The table lists the maximum atomic spin moment, change in volume per atom and distance to the site's neighbours of 20 nickel-doped crystals. All values were calculated with PBEsol in VASP 6.6.1.

```
crystal     crystal structure                                                                 defect  max. spin moment of an atom (μB)  change in volume (%)  mean distance to neighbours (Å)
Co3O4                   Fd-3m                                             Ni-doped, cell of 28 atoms                               2.3                  0.28                             1.95
NaCuO                  I4/mmm                                             Ni-doped, cell of 36 atoms                               0.7                 -0.20                             1.78
LaCuO2                   R-3m                                             Ni-doped, cell of 32 atoms                               0.8                 -0.10                             1.76
Li2NbCo3O8             P6_3mc                                             Ni-doped, cell of 28 atoms                               0.8                  0.77                             1.97
Co23B6                  Fm-3m                                             Ni-doped, cell of 29 atoms                               1.9                  0.07                             2.31
CoRh                     R-3m                                             Ni-doped, cell of 32 atoms                               1.7                 -0.01                             2.59
InCuO2                   R-3m                                             Ni-doped, cell of 28 atoms                               0.9                  0.02                             1.80
Pd2Pt3                   C2/m                                             Ni-doped, cell of 30 atoms                               0.0                 -0.79                             2.71
NaRhO2                   R-3m  Ni-doped, +0.75% biaxial strain in the (0001) plane, cell of 28 atoms                               1.5                 -0.11                             2.09
FeW3                    Fm-3m                                             Ni-doped, cell of 32 atoms                               1.8                 -1.26                             2.61
Li3MnO2F2                Cmmm                                             Ni-doped, cell of 32 atoms                               3.5                 -1.27                             1.88
Co                        hcp                                             Ni-doped, cell of 36 atoms                               1.6                  0.06                             2.45
CoMoSi           half-Heusler                                             Ni-doped, cell of 24 atoms                               0.0                  0.20                             2.40
Ga5InN6                    R3                                             Ni-doped, cell of 24 atoms                               1.6                 -0.37                             1.93
LiMnF3                    R-3                                             Ni-doped, cell of 40 atoms                               4.5                  1.50                             2.15
NaFeO2               P4_12_12                                             Ni-doped, cell of 32 atoms                               3.4                 -0.51                             1.85
ScBO3                    R-3c                                             Ni-doped, cell of 40 atoms                               1.7                  2.18                             1.74
MgZnO2                    R3m                                             Ni-doped, cell of 32 atoms                               1.5                 -0.26                             1.95
MgZn2CdO4                Amm2                                             Ni-doped, cell of 32 atoms                               1.5                 -0.38                             1.96
Zn11Co2                 I-43m                                             Ni-doped, cell of 26 atoms                               0.3                 -1.17                             2.63
```

The largest distance to the site's neighbours belongs to Ni-doped Pd2Pt3 (2.71 Å). The smallest distance to the site's neighbours belongs to Ni-doped ScBO3 (1.74 Å). The distance to the site's neighbours does not follow the change in volume per atom in any clear way in these data. Ni-doped FeW3 and Ni-doped Li3MnO2F2 are close in change in volume per atom, with -1.26 % and -1.27 %. Still, their values of distance to the site's neighbours are far apart, 2.61 Å and 1.88 Å.